The following table holds the ionisation energy, mean nearest-neighbour distance and minimum direct gap of 19 films with (11-20) faces that contain phosphorus. Each value was obtained from an r2SCAN calculation in the unnamed plane-wave code.

| crystal | crystal structure | film | ionisation energy (eV) | mean nearest-neighbour distance (Å) | minimum direct gap (eV) |
|---|---|---|---|---|---|
| InBPN(11-20) | P3m1 | 10.1 Å | 4.71 | 1.769 | 0.6 |
| Cs4CdAsP(11-20) | R3m | 6.2 Å | 1.63 | 3.058 | 0.7 |
| InB3Sb2P2(11-20) | R3m | 9.3 Å | 4.90 | 2.115 | 0.8 |
| Al2GaAs2P(11-20) | P3m1 | 5.9 Å | 5.62 | 2.387 | 0.8 |
| In5AsP4(11-20) | R3m | 6.4 Å | 5.36 | 2.545 | 1.1 |
| Ga4Sb2AsP(11-20) | – | 8 Å, P at the surface | 5.02 | 2.448 | 1.2 |
| CsCd4P3(11-20) | R-3m | 4.3 Å | 3.37 | 2.641 | 1.4 |
| In3AsP2(11-20) | P3m1 | 8.4 Å | 5.35 | 2.547 | 1.5 |
| Al4SbAsP2(11-20) | R3m | 8.1 Å | 5.39 | 2.389 | 1.5 |
| Al5SbAs3P(11-20) | R3m | 8.1 Å | 5.40 | 2.426 | 1.5 |
| Al2PN(11-20) | P3m1 | 8.7 Å | 5.22 | 1.973 | 1.5 |
| Ga2PN(11-20) | P3m1 | 5.3 Å | 5.60 | 2.000 | 1.6 |
| In4AsP3(11-20) | P3m1 | 8.4 Å | 5.53 | 2.533 | 1.7 |
| Al2GaP3(11-20) | P3m1 | 7.7 Å | 5.89 | 2.330 | 1.8 |
| InP(11-20) | wurtzite | 8.4 Å | 5.61 | 2.518 | 1.9 |
| AlGa3InP5(11-20) | R3m | 7.8 Å | 5.68 | 2.352 | 1.9 |
| In5Sb2P3(11-20) | R3m | 4.3 Å | 5.34 | 2.582 | 1.9 |
| Al2Ga3SbP4(11-20) | R3m | 3.9 Å | 5.76 | 2.318 | 2.3 |
| ZnAlPS(11-20) | – | 13 Å, P at the surface | 6.05 | 2.297 | 2.4 |

The minimum direct gap is largest for ZnAlPS(11-20) (2.4 eV). It is smallest for InBPN(11-20) (0.6 eV). As a rule, a larger minimum direct gap goes with a higher ionisation energy, though the rule need not hold for every pair. One exception is In5Sb2P3(11-20). Its minimum direct gap of 1.9 eV exceeds the 0.8 eV of Al2GaAs2P(11-20), but its ionisation energy (5.34 eV) is lower than that of Al2GaAs2P(11-20) (5.62 eV).